The table lists net spin moment per atom, volume per atom and density for 17 crystals that contain oxygen, calculated with PBEsol in VASP 6.6.1.

| crystal | structure | net moment per atom (μB) | volume per atom (Å³) | density (g/cm³) |
|---|---|---|---|---|
| NdBrO | Cmme | 0.00 | 19.719 | 6.741 |
| LaGdAs2O8 | I-4m2 | 0.58 | 14.211 | 5.589 |
| Sr2HfRuO6 | P4/mmm | 0.11 | 12.854 | 7.116 |
| BaYCrCuO5 | P4mm | 0.31 | 12.392 | 6.280 |
| La2TiFeO6 | R-3 | 0.40 | 11.991 | 6.613 |
| NbV2RuO8 | Cm | 0.08 | 11.960 | 4.904 |
| CdCo3O4 | Pm | 1.10 | 11.959 | 6.131 |
| FeSO4 | Pnma | 0.67 | 11.619 | 3.618 |
| Cu3Sn4O12 | Im-3 | 0.05 | 11.583 | 6.470 |
| FeAgO2 | R-3m | 0.26 | 10.811 | 7.515 |
| NaCr2O4 | I4_1/amd | 0.00 | 10.731 | 4.222 |
| FeNiW2O8 | P2 | 0.50 | 10.624 | 7.948 |
| Ti2TaVO8 | Cmm2 | 0.17 | 10.610 | 5.942 |
| LiVCuO4 | Imma | 0.14 | 10.059 | 4.373 |
| Cr2CuO3 | C2/m | 0.17 | 9.969 | 5.984 |
| Al2CoNiO6 | R3 | 0.10 | 8.635 | 5.146 |
| Li4Fe3CoO8 | R-3m | 0.80 | 8.520 | 4.656 |

Compare NbV2RuO8 and CdCo3O4: volume per atom nearly equal at 11.960 Å³ and 11.959 Å³, net spin moment per atom well apart at 0.08 μB and 1.10 μB. No clear link between volume per atom and net spin moment per atom appears in these data. Averaged over the 3 crystals that contain cobalt, net spin moment per atom is 0.67 μB. Over the remaining crystals it is 0.25 μB.